**Debye temperature and Young's modulus of crystals that contain caesium**

Using optB88-vdW in CP2K 2026.2, the Debye temperature and Young's modulus were calculated for 7 crystals that contain caesium, and the results are tabulated below.

| crystal | structure | elastic Debye temperature (K) | Young's modulus (GPa) |
|---|---|---|---|
| CsBiS2 | R-3m | 214.2 | 57 |
| CsLaTe2 | R-3m | 165.5 | 39 |
| CsGeI2Br | Pmmm | 142.2 | 25 |
| CsSnICl2 | P4/mmm | 151.3 | 24 |
| Cs2PtI6 | Fm-3m | 110.2 | 18 |
| Cs2SnI6 | Fm-3m | 107.2 | 16 |
| CsRbICl | P4mm | 113.4 | 13 |

The highest Young's modulus belongs to CsBiS2 and the lowest Young's modulus to CsRbICl. As a tendency, a higher Young's modulus goes with a higher Debye temperature. CsGeI2Br and CsSnICl2 run against this: CsGeI2Br has the higher Young's modulus (25 GPa against 24 GPa), yet its Debye temperature is lower, 142.2 K against 151.3 K.